Calculations with PBE in VASP provided the mean nearest-neighbour distance and maximum atomic spin moment of 9 films with (101) faces, which are listed in the table below.

```
crystal         crystal structure                     film  mean nearest-neighbour distance (Å)  max. spin moment of an atom (μB)
GdFe2Sb2(101)              I4/mmm                    7.5 Å                                 2.55                             6.769
MnFeNi2(101)                    –   8 Å, Mn at the surface                                 2.48                             3.530
LaMn2Ge2(101)              I4/mmm                   11.4 Å                                 2.56                             3.114
FeNi2Pt(101)                    –   8 Å, Pt at the surface                                 2.50                             2.846
FeNi(101)                       –   8 Å, Fe at the surface                                 2.47                             2.826
FeNi2Ru(101)                    –   8 Å, Ru at the surface                                 2.51                             2.714
CoPt(101)                  P4/mmm                    6.5 Å                                 2.60                             2.004
Ni2Pd(101)                 I4/mmm                   12.9 Å                                 2.47                             0.829
Pd3Pt5Rh2(101)                  –  11 Å, Rh at the surface                                 2.75                             0.746
```

The values in the table reveal no clear connection between maximum atomic spin moment and mean nearest-neighbour distance. The mean maximum atomic spin moment is 3.737 μB among the 5 crystals that contain iron and 1.673 μB among the others.